### Films with (100) faces, calculated density of states near the Fermi level and work function

Calculated density of states near the Fermi level and work function for 13 films with (100) faces. Method r2SCAN+SOC, program unnamed. Input structures: relaxed with PBE.

| crystal | crystal structure | film | DOS within 0.2 eV of the Fermi level (states/eV per atom) | work function (eV) |
|---|---|---|---|---|
| Sr3Hg2(100) | P4/mbm | 4.6 Å | 0.69 | 2.8 |
| ZrHfN(100) | Pmn2_1 | 6.6 Å | 0.80 | 3.1 |
| HfNbO4(100) | Pmmn | 5.4 Å | 0.28 | 3.3 |
| LaAl3Ag(100) | I4mm | 6.6 Å | 0.49 | 3.7 |
| NbMo5(100) | – | 8 Å, Mo at the surface | 0.76 | 3.9 |
| Nb3W4Mo11(100) | – | 8 Å, W at the surface | 0.73 | 4.2 |
| Al4CuRu(100) | P4/nmm | 10.3 Å | 0.43 | 4.4 |
| TaWSi2Ge2(100) | – | 8 Å, Ge at the surface | 0.60 | 4.4 |
| IrSi(100) | Pnma | 16.7 Å | 0.53 | 5.1 |
| Ir5Se2O8(100) | – | 11 Å, Se at the surface | 0.61 | 5.1 |
| Ir5S2O8(100) | – | 11 Å, S at the surface | 0.57 | 5.5 |
| IrO2(100) | – | 11 Å, O at the surface | 0.63 | 6.2 |
| TiRuO4(100) | P-42_1m | 4.7 Å | 0.92 | 6.4 |

The highest density of states near the Fermi level belongs to TiRuO4(100) (0.92 states/eV per atom) and the lowest to HfNbO4(100) (0.28 states/eV per atom). The table gives no clear link between work function and density of states near the Fermi level.